# Table of effective hole mass and minimum direct gap: crystals of space group R-3 that contain oxygen

This table covers 9 crystals of space group R-3 that contain oxygen. Their effective hole mass and minimum direct gap come from PBE calculations run in FLEUR MaX-R8.1. All calculations use structures previously relaxed with PBEsol. The mean atomic mass comes from the chemical formula, not from the calculations.

| crystal | hole mass (mₑ) | minimum direct gap (eV) | mean atomic mass (u) |
|---|---|---|---|
| LiBiO3 | 3.227 | 1.48 | 52.78 |
| SiSn3O8 | 2.328 | 1.42 | 42.68 |
| Li2SbPO6 | 2.165 | 2.43 | 26.26 |
| MgGeO3 | 2.076 | 4.15 | 28.99 |
| Li2NbBiO6 | 2.002 | 1.77 | 41.18 |
| Li2VSbO6 | 1.892 | 2.02 | 28.26 |
| MgSnO3 | 1.850 | 3.03 | 38.20 |
| ScAlBi2O6 | 1.344 | 2.71 | 58.59 |
| La4Hf3O12 | 1.114 | 4.31 | 67.53 |

In most pairs, the crystal with the larger minimum direct gap has the smaller effective hole mass. Li2SbPO6 and Li2NbBiO6 run against this tendency: Li2SbPO6 has the larger minimum direct gap (2.43 eV against 1.77 eV), yet its effective hole mass is larger, 2.165 mₑ against 2.002 mₑ.

Another case runs against the trend. MgGeO3 has a larger minimum direct gap than Li2VSbO6, 4.15 eV against 2.02 eV, but its effective hole mass of 2.076 mₑ is larger than the 1.892 mₑ of Li2VSbO6. The 4 crystals that contain lithium have a mean minimum direct gap of 1.93 eV, the others one of 3.12 eV.

Calculations of this kind do not show whether all of these crystals can be made. Some exist only on paper.